# Bulk modulus, mean nearest-neighbour distance, Debye temperature and estimated Vickers hardness of crystals of space group Imm2

Calculated values of bulk modulus, mean nearest-neighbour distance, Debye temperature and estimated Vickers hardness are given below for 11 crystals of space group Imm2. All were obtained with PET-MAD-S 1.6 using UPET.

| crystal | bulk modulus (GPa) | mean nearest-neighbour distance (Å) | elastic Debye temperature (K) | estimated Vickers hardness (GPa) |
|---|---|---|---|---|
| Ga3Sb2As | 53 | 2.5300 | 273 | 5.1 |
| GaIn2As3 | 57 | 2.5204 | 260 | 4.5 |
| In5SbP4 | 59 | 2.5815 | 261 | 4.2 |
| GaIn2N3 | 151 | 2.0214 | 440 | 10.3 |
| Al2Ga3Sb2As3 | 59 | 2.5011 | 307 | 5.4 |
| Ga5SbAs2P2 | 65 | 2.4383 | 338 | 6.3 |
| Al2In3P5 | 70 | 2.4335 | 353 | 5.5 |
| Al2GaSb2As | 55 | 2.5389 | 290 | 4.7 |
| B3SbP2 | 148 | 2.0042 | 735 | 19.1 |
| Ge4Sn | 55 | 2.4965 | 275 | 4.8 |
| In5As4P | 57 | 2.6092 | 236 | 3.8 |

The mean nearest-neighbour distance is mostly smaller where the estimated Vickers hardness is higher. Against this trend, the mean nearest-neighbour distance of Ga3Sb2As (2.5300 Å) is larger than that of GaIn2As3 (2.5204 Å), even though the estimated Vickers hardness of Ga3Sb2As (5.1 GPa) is higher than that of GaIn2As3 (4.5 GPa). The mean nearest-neighbour distance ranges from 2.0042 Å for B3SbP2 to 2.6092 Å for In5As4P.